### The band gaps of crystals that contain antimony

The unnamed code was used with DD-r2SCANH to calculate the band gaps of 8 crystals that contain antimony. The table gives the results. The crystal structures were relaxed beforehand with r2SCAN. The column of mean atomic mass is not output of the calculations. It is taken from the formula. The calculations cover crystals that may not all be makeable. Some exist only on paper.

<table>
<tr><th>crystal</th><th>structure</th><th>band gap (eV)</th><th>mean atomic mass (u)</th></tr>
<tr><td>BaSrAgSbO6</td><td>I-4</td><td>2.10</td><td>55.06</td></tr>
<tr><td>Sr2AgSbO6</td><td>I4/m</td><td>2.04</td><td>50.09</td></tr>
<tr><td>Ba2AgSbO6</td><td>I4/m</td><td>1.92</td><td>60.03</td></tr>
<tr><td>Al2Ga3Sb5</td><td>R3m</td><td>0.95</td><td>87.19</td></tr>
<tr><td>Al2In3Sb5</td><td>R3m</td><td>0.91</td><td>100.72</td></tr>
<tr><td>AlGa4Sb5</td><td>I-4m2</td><td>0.91</td><td>91.47</td></tr>
<tr><td>AlGa4Sb5</td><td>R3m</td><td>0.82</td><td>91.47</td></tr>
<tr><td>AlGa2InSb4</td><td>Amm2</td><td>0.71</td><td>96.04</td></tr>
</table>

Crystals with a higher mean atomic mass mostly have a smaller band gap. Al2In3Sb5 and AlGa4Sb5 (R3m) break the tendency. With 100.72 u, the mean atomic mass of Al2In3Sb5 is higher than the 91.47 u of AlGa4Sb5 (R3m). Its band gap, 0.91 eV, is larger than the 0.82 eV of AlGa4Sb5 (R3m).

The band gap is largest for BaSrAgSbO6 and smallest for AlGa2InSb4. The values are 2.10 eV and 0.71 eV. Split the table in two. The 3 crystals that contain oxygen average 2.02 eV in band gap. The others average 0.86 eV.